# Point defects in crystals that contain ruthenium: maximum atomic spin moment and change in volume per atom

Using HSE06 in the unnamed plane-wave code, the maximum atomic spin moment and change in volume per atom were calculated for 8 point defects in crystals that contain ruthenium, and these values make up the table below.

| crystal | crystal structure | defect | max. spin moment of an atom (μB) | change in volume (%) |
|---|---|---|---|---|
| AlRu | CsCl type | 6.25% Gd | 7.2 | 3.8 |
| BaRuO3 | P6_3/mmc | Fe-doped, cell of 30 atoms | 4.0 | 1.8 |
| SrRuTeO6 | P312 | N-doped, cell of 27 atoms | 1.3 | 0.5 |
| Ru | hcp | Fe-doped, cell of 36 atoms | 3.4 | 0.0 |
| Ba2LaRuO6 | R-3 | Se-doped, cell of 30 atoms | 1.9 | 5.7 |
| SrRuP2O8 | C2/m | Si-doped, cell of 36 atoms | 1.5 | 0.9 |
| CaRuPb2O6 | R-3 | Sn-doped, cell of 30 atoms | 1.7 | −0.7 |
| TiRu | CsCl type | 25% Mn | 4.0 | −1.1 |

Of all the crystals in the table, Se-doped Ba2LaRuO6 has the largest change in volume per atom at 5.7 %, while TiRu with 25% Mn has the smallest change in volume per atom at −1.1 %. For these crystals, the change in volume per atom and the maximum atomic spin moment vary without any clear connection to each other.